Below you'll find the transverse speed of sound, Young's modulus, bulk modulus and electronic permittivity of 11 crystals that contain oxygen. Everything was calculated in the unnamed code at the PBEsol level.

\begin{tabular}{lrrrrr}
\hline
crystal & structure & transverse speed of sound (km/s) & Young's modulus (GPa) & bulk modulus (GPa) & electronic relative permittivity \\
\hline
Cs3KTl4O4 & P1 & 1.266 & 27.7 & 19.78 & 5.18 \\
MoSnO5 & Pmc2\_1 & 1.646 & 29.3 & 19.54 & 3.95 \\
Y2InCu3O6 & C2/m & 2.457 & 91.3 & 128.06 & 5.24 \\
ScAuO2 & R-3m & 2.291 & 120.4 & 150.44 & 7.73 \\
AlCdNO & Pmc2\_1 & 3.066 & 139.7 & 147.66 & 5.28 \\
ScGaSiGeO7 & P1 & 3.780 & 164.4 & 147.99 & 3.74 \\
Mg4SiSnO8 & F-43m & 4.351 & 205.5 & 157.61 & 3.45 \\
TiGeO3 & cubic perovskite & 4.235 & 231.6 & 197.52 & 9.70 \\
Ba3Ti2SnO9 & P-3m1 & 4.049 & 266.7 & 170.06 & 5.74 \\
Be4SO3 & P-43m & 6.354 & 278.6 & 167.73 & 3.94 \\
Sr2HfSiO6 & Fm-3m & 4.178 & 299.9 & 197.04 & 4.28 \\
\hline
\end{tabular}

In most cases, a crystal with a higher bulk modulus also has a higher Young's modulus. TiGeO3 and Be4SO3 don't follow the trend. The bulk modulus of TiGeO3 is 197.52 GPa, that of Be4SO3 167.73 GPa, yet TiGeO3 has the lower Young's modulus: 231.6 GPa against 278.6 GPa. The range of bulk modulus runs from 19.54 GPa for MoSnO5 up to 197.52 GPa for TiGeO3.